### Calculated maximum gap near the Fermi level and distance to the site's neighbours of point defects in crystals that contain yttrium

Calculated values of maximum gap near the Fermi level and distance to the site's neighbours are reported here for 10 point defects in crystals that contain yttrium. All calculations used HSE06 as implemented in the unnamed code.

```
crystal	crystal structure	defect	max. gap near the Fermi level (eV)	mean distance to neighbours (Å)
YP5	P2_1/m	Hf-doped, cell of 36 atoms	0.6	2.83
SrYCuSe3	Cmcm	25% Pd	1.6	2.58
YN	rock salt	La-doped, cell of 54 atoms	1.1	2.52
Y2O3	C2/m	Sn-doped, cell of 30 atoms	2.2	2.46
YGaO3	Pnma	Zn-doped, cell of 40 atoms	4.6	2.04
YCuO2	R-3m	S-doped, cell of 52 atoms	3.9	2.02
YTaO4	C2/c	25% Mo	2.2	1.86
Y2Si2O7	P2_1/m	Ga-doped, cell of 44 atoms	5.1	1.81
Y2C3N6	C2/m	16.7% As	2.1	1.79
YAl3B4O12	R32	Ga-doped, cell of 40 atoms	6.8	1.76
```

Where the maximum gap near the Fermi level is larger, the distance to the site's neighbours is usually smaller. The tendency does not hold for Zn-doped YGaO3 compared with Y2C3N6 with 16.7% As. With maximum gap near the Fermi level values of 4.6 eV and 2.1 eV, their distances to the site's neighbours are 2.04 Å and 1.79 Å, so the distance to the site's neighbours of Zn-doped YGaO3 is larger. The largest maximum gap near the Fermi level in the table belongs to Ga-doped YAl3B4O12 (6.8 eV), the smallest to Hf-doped YP5 (0.6 eV).